Calculated gap between filled and empty levels and defect formation energy for chlorine vacancies

The table below lists 8 chlorine vacancies with their gap between filled and empty levels and defect formation energy, all of them calculated with PBEsol in VASP.

| crystal | crystal structure | defect | gap between filled and empty levels (eV) | defect formation energy (eV) |
|---|---|---|---|---|
| MgCdCl4 | – | Cl vacancy (next to 1 Cd and 2 Mg), sheet, cell of 23 atoms | 0.51 | 3.644 |
| Li6MgCl8 | Fm-3m | Cl vacancy (5-fold site), cell of 29 atoms | 0.46 | 4.489 |
| KNa4Cl5 | Immm | Cl vacancy (site 3 of 3), cell of 29 atoms | 0.18 | 4.308 |
| Cs2SnCl6 | Fm-3m | Cl vacancy, cell of 35 atoms | 0.16 | 2.232 |
| CsAuCl3 | I4/mmm | Cl vacancy (site 1 of 2), cell of 29 atoms | 0.00 | 1.945 |
| Cd2PCl | R3m | Cl vacancy, cell of 27 atoms | 0.00 | 2.329 |
| TlCl | rock salt | Cl vacancy, cell of 31 atoms | 0.00 | 1.164 |
| CsMnCl3 | R3m | Cl vacancy (site 1 of 3), cell of 29 atoms | 0.00 | 3.378 |

There is a tendency here: where the gap between filled and empty levels is larger, the defect formation energy is usually higher too. Compare the Cl vacancy in Cs2SnCl6 with the Cl vacancy in CsMnCl3. The gap between filled and empty levels is larger for the Cl vacancy in Cs2SnCl6 (0.16 eV against 0.00 eV), but the defect formation energy of the Cl vacancy in Cs2SnCl6 is lower (2.232 eV against 3.378 eV). All the defects are neutral, with energies taken for atoms exchanged with the pure elements.